### Crystals of space group Fm-3m: calculated elastic constant C12 and Young's modulus

Calculated with SevenNet-0 in SevenNet, the elastic constant C12 and Young's modulus of 17 crystals of space group Fm-3m are collected in the table below.

```
crystal,C12 (GPa),Young's modulus (GPa)
ZrTaCl6,3,49.61
KSbF6,5,3.37
Cs2SiF6,11,11.31
RbLi2BiI6,12,15.64
Rb2SiF6,12,20.58
K2SiF6,14,25.86
Cs2LiLaF6,31,25.19
Li3P,34,55.05
Ca6ZrO8,62,147.27
LaYTi2S6,64,77.67
BaCaZr2O6,82,219.32
ScPb2SbO6,91,190.24
BaSrNb2O6,102,189.75
HfTiPb2O6,110,155.76
Ca2TiRuO6,115,179.23
SrZrRu2O6,168,67.92
HfTiIr6,245,172.05
```

- Elastic constant C12 and Young's modulus tend to rise together here, with some exceptions.
- Compare SrZrRu2O6 with BaCaZr2O6. The elastic constant C12 of SrZrRu2O6 is higher (168 GPa against 82 GPa), yet its Young's modulus (67.92 GPa) is lower than that of BaCaZr2O6 (219.32 GPa).
- Averaged over the 7 crystals that contain oxygen, the Young's modulus is 164.21 GPa, against 45.63 GPa for the rest.